Scope: 8 point defects in crystals that contain phosphorus. Quantities: change in volume per atom and distance to the site's neighbours. Method: r2SCAN, run in VASP.

| crystal | crystal structure | defect | change in volume (%) | mean distance to neighbours (Å) |
|---|---|---|---|---|
| Al4As3P | Amm2 | Ge-doped, cell of 32 atoms | 1.061 | 2.4685 |
| GaP | zinc blende | Sn-doped, cell of 32 atoms | 1.674 | 2.5222 |
| In4SbAsP2 | P-42m | Te-doped, cell of 32 atoms | 0.882 | 2.8936 |
| Ca2PI | R-3m | 14.3% Se | -2.765 | 3.1376 |
| AlP | wurtzite | Pb-doped, cell of 36 atoms | 2.235 | 2.6599 |
| Ga4In3As5P2 | R3m | 20% Te | 6.218 | 2.7822 |
| AlGa3P4 | P-42m | 16.7% Si, +2.4% biaxial strain in the (001) plane | -1.548 | 2.3283 |
| AlGa6As5P2 | R3m | 25% Se | 2.455 | 2.5311 |

In this table, the distance to the site's neighbours and the change in volume per atom show no clear relation. Of all entries, Ga4In3As5P2 with 20% Te has the largest change in volume per atom (6.218 %). The smallest belongs to Ca2PI with 14.3% Se (-2.765 %). Mean change in volume per atom: 2.654 % for the 4 crystals that contain arsenic, -0.101 % for the rest.